Calculated values of the density, volume per atom and formation energy are presented for 9 crystals that contain indium. The calculations were carried out with ABINIT at the PBE+D3(BJ) level. Unlike the other columns, the mean atomic mass is determined by the formula and not by calculation.

```
crystal          density (g/cm³)  volume per atom (Å³)  mean atomic mass (u)  formation energy (eV/atom)
InBiO2 (P4mm)               8.11                  18.2                    89                     −1.0397
InSbTeSe2 (R3m)             6.35                  27.3                   104                     −0.2944
GaInO2 (P-6m2)              6.04                  14.9                    54                     −1.2086
InTe (R3m)                  5.71                  35.3                   121                     −0.2650
In2PN (P-4m2)               5.61                  20.3                    69                      0.0583
In4Se3S (P3m1)              5.26                  28.7                    91                     −0.4973
In2AsP (P-4m2)              5.14                  27.1                    84                     −0.1727
In2SeS (R3m)                5.11                  27.7                    85                     −0.5316
In2SeS (P-6m2)              5.10                  27.8                    85                     −0.5307
```

InTe shows the largest volume per atom of the set (35.3 Å³). At the other end lies GaInO2, with 14.9 Å³. On the whole, the data show a positive tendency, with a larger volume per atom mostly found alongside a higher mean atomic mass. One exception is InBiO2 relative to In2AsP. The mean atomic mass is 89 u for InBiO2 and 84 u for In2AsP, but the volume per atom of InBiO2, 18.2 Å³, is smaller than the 27.1 Å³ of In2AsP.